# Crystals that contain titanium compared by formation energy, density, minimum direct gap and mean nearest-neighbour distance

Here we turn to 15 crystals that contain titanium. Their formation energy, density, minimum direct gap and mean nearest-neighbour distance, as calculated with LDA in CP2K, are listed in the table that follows.

| crystal | structure | formation energy (eV/atom) | density (g/cm³) | minimum direct gap (eV) | mean nearest-neighbour distance (Å) |
|---|---|---|---|---|---|
| TiNiSn | half-Heusler | -0.558 | 7.7 | 1.213 | 2.51 |
| TiCoSb | half-Heusler | -0.688 | 7.9 | 1.849 | 2.50 |
| Zr2TiO6 | P-3m1 | -3.582 | 6.0 | 2.082 | 2.09 |
| Zr3TiSe2O6 | Pm | -2.963 | 5.6 | 0.959 | 2.09 |
| CaLa2TiO6 | P2_1/c | -3.601 | 5.9 | 3.390 | 2.06 |
| TiO2 | fluorite | -3.189 | 5.0 | 1.829 | 2.05 |
| TiC | zinc blende | -0.143 | 4.0 | 0.288 | 2.01 |
| TiHgO3 | Imma | -2.177 | 8.9 | 1.388 | 2.00 |
| Zr3TiO8 | P-43m | -3.726 | 5.9 | 3.413 | 1.98 |
| TiSiC2 | P-4m2 | -0.014 | 3.7 | 0.242 | 1.92 |
| TiO2 | P2_1/c | -3.416 | 4.8 | 2.198 | 1.90 |
| TiO2 | Pbca | -3.404 | 4.3 | 2.255 | 1.86 |
| Ti2CO2 | I-4m2 | -1.936 | 3.9 | 0.701 | 1.86 |
| TiO2 | P3_221 | -3.172 | 2.3 | 3.517 | 1.79 |
| MgTiB2O6 | R-3 | -2.956 | 3.5 | 3.009 | 1.51 |

In the table, TiO2 (P3_221) has the largest minimum direct gap and TiSiC2 the smallest, with values of 3.517 eV and 0.242 eV respectively. The table suggests that the formation energy generally runs against the minimum direct gap: crystals whose minimum direct gap is larger mostly have a formation energy that is lower. TiCoSb is one case that doesn't fit. Its minimum direct gap of 1.849 eV is larger than the 0.959 eV of Zr3TiSe2O6. Its formation energy of -0.688 eV/atom is higher than the -2.963 eV/atom of Zr3TiSe2O6.